Crystals that contain aluminium: calculated band gaps

In the table below are the band gaps of 17 crystals that contain aluminium. These values were not taken from elsewhere but calculated by us with G0W0@LDA in ABINIT 10.8.3. Before these calculations, the crystal structures had been relaxed with PBE. The column for mean atomic mass is derived from the formulas alone and required no calculation.

| crystal | structure | mean atomic mass (u) | band gap (eV) |
|---|---|---|---|
| AlInP2 | R3m | 51 | 2.0 |
| Al2InAs3 | P3m1 | 66 | 0.9 |
| AlInAsP | P3m1 | 62 | 0.9 |
| Al3SbAs2 | P3m1 | 59 | 1.0 |
| InAlSb2 | P-4m2 | 96 | 0.7 |
| AlIn2N3 | P-3m1 | 50 | 1.7 |
| Al3Sb2As | P3m1 | 67 | 0.7 |
| Sc2AlN3 | P-3m1 | 26 | 1.5 |
| Be2AlN2Cl | P-6m2 | 18 | 2.8 |
| AlP | wurtzite | 29 | 2.8 |
| AlN | zinc blende | 20 | 4.8 |
| GaAlN2 | P3m1 | 31 | 4.1 |
| AlBN2 | P3m1 | 16 | 5.7 |
| AlInP2 | P-4m2 | 51 | 2.2 |
| YAlN2 | P4/mmm | 36 | 0.7 |
| InAlN2 | P3m1 | 42 | 1.9 |
| Al2GaN3 | P3m1 | 28 | 4.2 |

There is a general tendency for the mean atomic mass to be lower where the band gap is larger, even if not every crystal follows it. This tendency does not hold everywhere. Al3SbAs2 has a larger band gap than YAlN2 (1.0 eV against 0.7 eV), yet its mean atomic mass of 59 u is higher than the 36 u of YAlN2. Taking the mean band gap separately, we obtain 0.9 eV for the 4 crystals that contain arsenic and 2.7 eV for all others.